## Point defects in crystals that contain sulfur: distance to the site's neighbours and change in volume per atom

The table lists the distance to the site's neighbours and change in volume per atom of 8 point defects in crystals that contain sulfur, as calculated with PBE+D3(BJ) in VASP.

```
crystal	crystal structure	defect	mean distance to neighbours (Å)	change in volume (%)
LiTi3S6	P-3m1	Hf-doped, cell of 30 atoms	2.496	2.096
ReW2MoS8	Pmm2	Nb-doped, cell of 24 atoms	2.438	0.741
Hf5Se8S2	P3m1	12.5% Sb	3.019	0.201
TaMoTe2S2	P-6m2	W-doped, cell of 24 atoms	2.428	0.161
WSnSe2S2	P3m1	Mo-doped, cell of 24 atoms	2.524	-0.094
NbWSeS3	P3m1	25% As	2.565	-0.604
HfSeS	P3m1	20% As	2.786	-1.842
Ga4Se3S	P3m1	N-doped, cell of 32 atoms	1.962	-3.204
```

No clear relation between the change in volume per atom and the distance to the site's neighbours is apparent in this table.